Crystals of four elements: density, volume per atom and minimum direct gap

This table contains density, volume per atom and minimum direct gap of 10 crystals of four elements. The values come from PBE calculations run in ABINIT.

```
crystal      structure  density (g/cm³)  volume per atom (Å³)  minimum direct gap (eV)
AlBPN             P3m1              3.0                  11.6                    1.305
K2Be2SbAs        P-6m2              3.2                  25.7                    0.606
AlBSbP            P3m1              4.0                  19.8                    1.085
Li2TiMoO6           R3              4.1                  10.3                    2.787
Mg4SiSnO8        F-43m              4.1                  10.7                    3.068
AlGaSbP           P3m1              4.1                  25.1                    0.181
ScAl2GaO6        P-3m1              4.3                  10.2                    3.294
Al3Ga2InAs6       P31m              4.4                  24.5                    0.628
Ga3InB4O12         R32              4.8                   9.7                    2.602
ScTaPb2O6        Fm-3m              8.9                  13.7                    2.616
```

- The data show a tendency for volume per atom to decrease as minimum direct gap increases: entries with a larger minimum direct gap mostly have a smaller volume per atom.
- Compared with Ga3InB4O12, Mg4SiSnO8 has a larger minimum direct gap (3.068 eV against 2.602 eV) but a larger volume per atom (10.7 Å³ against 9.7 Å³), contrary to the tendency.
- The minimum direct gap ranges from 0.181 eV for AlGaSbP to 3.294 eV for ScAl2GaO6.